The table lists the density, minimum direct gap, volume per atom and effective hole mass of 10 crystals of four elements, calculated with r2SCAN in VASP 6.6.1.

\begin{tabular}{lrrrr}
\hline
crystal & density (g/cm³) & minimum direct gap (eV) & volume per atom (Å³) & hole mass (mₑ) \\
\hline
MgGeSnS3 (P3m1) & 4.158 & 0.623 & 20.8 & 0.221 \\
YScAl2N4 (P4/mmm) & 4.559 & 0.869 & 11.1 & 0.337 \\
MgCd7Se2S6 (P3m1) & 4.642 & 1.280 & 26.0 & 0.444 \\
Zn4CdSe3S2 (R3m) & 4.962 & 1.788 & 22.6 & 0.323 \\
ZnCd3Te2Se2 (Amm2) & 5.587 & 0.901 & 30.3 & 0.216 \\
MgCd2Se2S (P3m1) & 5.716 & 1.349 & 21.3 & 0.581 \\
Y2Sc2InN5 (C2/m) & 5.771 & 1.607 & 13.0 & 0.584 \\
Zr2HfTiO8 (I-4) & 6.758 & 3.966 & 11.0 & 1.666 \\
YScIn2N4 (R3m) & 6.774 & 1.820 & 12.9 & 0.436 \\
LaLu2YO6 (P4/mmm) & 7.532 & 1.482 & 14.9 & 0.888 \\
\hline
\end{tabular}

Crystals with a larger minimum direct gap tend to have a higher density as well. Compare Zn4CdSe3S2 and MgCd2Se2S: minimum direct gap 1.788 eV and 1.349 eV, density 4.962 g/cm³ and 5.716 g/cm³. Despite the larger minimum direct gap, Zn4CdSe3S2 has the lower density. The highest density belongs to LaLu2YO6 and the lowest density to MgGeSnS3. For Zn4CdSe3S2 and YScIn2N4 the minimum direct gap nearly matches (1.788 eV, 1.820 eV), while the density clearly does not (4.962 g/cm³, 6.774 g/cm³).

Not all of these crystals are necessarily accessible in practice. Some have so far only been computed.